The table below lists the formation energy, mean nearest-neighbour distance and bulk modulus of 6 crystals that contain sulfur, calculated with r2SCAN in GPAW 26.7.0.

```
crystal              formation energy (eV/atom)  mean nearest-neighbour distance (Å)  bulk modulus (GPa)
In4SeC2S (I-4)                           −0.002                                2.301                84.3
CuS (zinc blende)                        −0.289                                2.243                90.8
SnS (rock salt)                          −0.409                                2.900                58.9
Cs8TeSeS2 (C2/m)                         −1.244                                3.576                13.6
Li2S (antifluorite)                      −1.512                                2.474                41.7
SrS (rock salt)                          −2.484                                3.022                52.7
```

- The highest formation energy in the table is that of In4SeC2S, at −0.002 eV/atom, whereas SrS, at −2.484 eV/atom, has the lowest.
- In general, a higher formation energy is accompanied by a higher bulk modulus.
- One departure from the trend involves Cs8TeSeS2 and SrS: Cs8TeSeS2 has the higher formation energy of the two (−1.244 eV/atom versus −2.484 eV/atom) but the lower bulk modulus (13.6 GPa versus 52.7 GPa).